### Calculated values of mean nearest-neighbour distance and density for crystals that contain indium

We calculated the mean nearest-neighbour distance and density of 17 crystals that contain indium with PET-MAD-S 1.6+D3(BJ) as implemented in UPET, and the values are collected in the table. The mean atomic mass in the table was obtained from the chemical formula and was not a result of the calculations.

```
crystal         structure  mean nearest-neighbour distance (Å)  density (g/cm³)  mean atomic mass (u)
InSbTe2S              R3m                                 2.89            6.041                 104.8
Al2InSb3             P3m1                                 2.68            4.807                  89.0
In7Sb4P3              R3m                                 2.65            5.413                  98.8
InSe                 Pnnm                                 2.63            6.067                  96.9
In2Se3               Pnma                                 2.59            5.239                  93.3
Ga6In6Sb9As2P          P1                                 2.57            5.599                  99.3
AlIn3Sb2P2           Amm2                                 2.55            4.982                  84.6
AlGaIn2Se3S          P3m1                                 2.52            4.738                  74.4
InAgSeS        I2_12_12_1                                 2.52            5.407                  83.4
Ga2In2Sb2AsP           P1                                 2.50            5.480                  89.8
Y2InN3              P-3m1                                 2.39            6.728                  55.8
Ga7InP8              P3m1                                 2.36            4.286                  53.2
In2O3                R-3c                                 2.12            7.297                  55.5
ScInN2              P-4m2                                 2.12            5.209                  46.9
YGaInN3                Cc                                 2.03            6.002                  52.6
InCuSi2O6              R3                                 1.82            5.713                  33.1
AlIn2BN4              I-4                                 1.78            6.098                  40.4
```

Of the crystals in the table, InSbTe2S had the largest mean nearest-neighbour distance (2.89 Å) and AlIn2BN4 the smallest mean nearest-neighbour distance (1.78 Å). The mean atomic mass tended to be higher where the mean nearest-neighbour distance was larger, with some exceptions. The trend was broken by Al2InSb3 and Ga6In6Sb9As2P: although the mean nearest-neighbour distance was larger for Al2InSb3 (2.68 Å) than for Ga6In6Sb9As2P (2.57 Å), the mean atomic mass of Al2InSb3 was lower, at 89.0 u against 99.3 u. AlIn3Sb2P2 and Ga2In2Sb2AsP were also an exception: AlIn3Sb2P2 had the larger mean nearest-neighbour distance (2.55 Å against 2.50 Å), yet its mean atomic mass was lower than that of Ga2In2Sb2AsP (84.6 u against 89.8 u).